The following table gives calculated values for the mean nearest-neighbour distance and density of states near the Fermi level of 15 crystals that contain palladium. The calculations were carried out in the unnamed plane-wave code with LDA.

| crystal | structure | mean nearest-neighbour distance (Å) | DOS within 0.2 eV of the Fermi level (states/eV per atom) |
|---|---|---|---|
| Fe3NiPdPt | P3m1 | 2.396 | 0.606 |
| PdGe | NiAs type | 2.537 | 0.506 |
| Pd2Pt2SiGe | P-6m2 | 2.528 | 0.564 |
| PdIrSi | P-62m | 2.394 | 0.623 |
| FeCoPd2B4 | Pm | 1.960 | 0.300 |
| FeCo5Pd2 | P3m1 | 2.435 | 0.956 |
| Co2Ni2Pd | I4mm | 2.428 | 1.170 |
| LaPd2As2 | I4/mmm | 2.648 | 0.313 |
| Au2PdPt | P-6m2 | 2.764 | 0.548 |
| PdGeAs | half-Heusler | 2.589 | 0.533 |
| NiPdSiGe | Pm | 2.334 | 0.256 |
| ScPdSn | half-Heusler | 2.711 | 0.946 |
| NiPdPt2Si2 | R-3m | 2.391 | 0.483 |
| InNiCuPd | Pmmm | 2.618 | 0.294 |
| Pd2Si | P-62m | 2.434 | 0.199 |

For the crystals listed, mean nearest-neighbour distance and density of states near the Fermi level appear to be unrelated.